**Calculated maximum atomic spin moment, change in volume per atom and maximum gap near the Fermi level of point defects in crystals that contain beryllium**

All entries in the table come from PBEsol calculations in VASP 6.6.1 and give the maximum atomic spin moment, change in volume per atom and maximum gap near the Fermi level of 6 point defects in crystals that contain beryllium.

| crystal | crystal structure | defect | max. spin moment of an atom (μB) | change in volume (%) | max. gap near the Fermi level (eV) |
|---|---|---|---|---|---|
| BeSiN2 | I-42d | C-doped, cell of 32 atoms | 0.316 | 1.2 | 2.1 |
| BeO | P4_2/mnm | 12.5% N | 0.497 | 1.6 | 5.1 |
| MgZn4BeSe6 | P3m1 | Sb-doped, cell of 36 atoms | 0.238 | 2.0 | 1.0 |
| Be3CdSe3S | R3m | Sb-doped, cell of 32 atoms | 0.212 | 2.6 | 1.5 |
| Li2BeSiO4 | C222_1 | 12.5% F | 0.258 | 5.6 | 2.7 |
| BeTeO4 | I-4 | Au-doped, cell of 30 atoms | 0.381 | 6.6 | 1.7 |

A larger maximum gap near the Fermi level mostly goes with a larger maximum atomic spin moment, though not in every case. The trend does not hold for Li2BeSiO4 with 12.5% F and Au-doped BeTeO4, among others: Li2BeSiO4 with 12.5% F has the larger maximum gap near the Fermi level of the two (2.7 eV against 1.7 eV) but a smaller maximum atomic spin moment (0.258 μB against 0.381 μB).